**Calculated lattice parameter c, Young's modulus, Poisson's ratio and basal-plane thermal expansion coefficient at 300 K for crystals of the CdI2 type**

Each row is one of 9 crystals of the CdI2 type, with its calculated lattice parameter c, Young's modulus, Poisson's ratio and basal-plane thermal expansion coefficient at 300 K. The method was PET-OMAD-S, and the program was UPET.

```
crystal  c (Å)  Young's modulus (GPa)  Poisson's ratio  basal-plane thermal expansion coefficient at 300 K (×10⁻⁶/K)
V2C       4.50                 235.40             0.32                                                          6.42
Ag2O      4.97                  88.24             0.38                                                         −8.75
BaSi2     5.22                  83.19             0.23                                                         11.22
Ag2F      5.73                  71.14             0.38                                                         26.79
IrRu2     6.57                 567.81             0.22                                                          6.89
BaGe2     5.28                  70.11             0.24                                                         22.78
CaGe2     4.87                  69.37             0.28                                                         17.30
Ta2C      4.90                 284.90             0.30                                                          5.71
SrGe2     5.07                  66.20             0.27                                                         39.59
```

SrGe2 has the largest basal-plane thermal expansion coefficient at 300 K in the table, 39.59 ×10⁻⁶/K. Ag2O has the smallest basal-plane thermal expansion coefficient at 300 K, -8.75 ×10⁻⁶/K. Where the Young's modulus is higher, the basal-plane thermal expansion coefficient at 300 K is mostly smaller. IrRu2 breaks the tendency. With 567.81 GPa, its Young's modulus is higher than the 88.24 GPa of Ag2O. Its basal-plane thermal expansion coefficient at 300 K of 6.89 ×10⁻⁶/K is larger than the -8.75 ×10⁻⁶/K of Ag2O. Of the crystals, 3 contain germanium. Their mean basal-plane thermal expansion coefficient at 300 K is 26.56 ×10⁻⁶/K, against 8.05 ×10⁻⁶/K for the others. For CaGe2 17.30 ×10⁻⁶/K, SrGe2 39.59 ×10⁻⁶/K, BaGe2 22.78 ×10⁻⁶/K, the basal-plane thermal expansion coefficient at 300 K shows no steady trend down the group.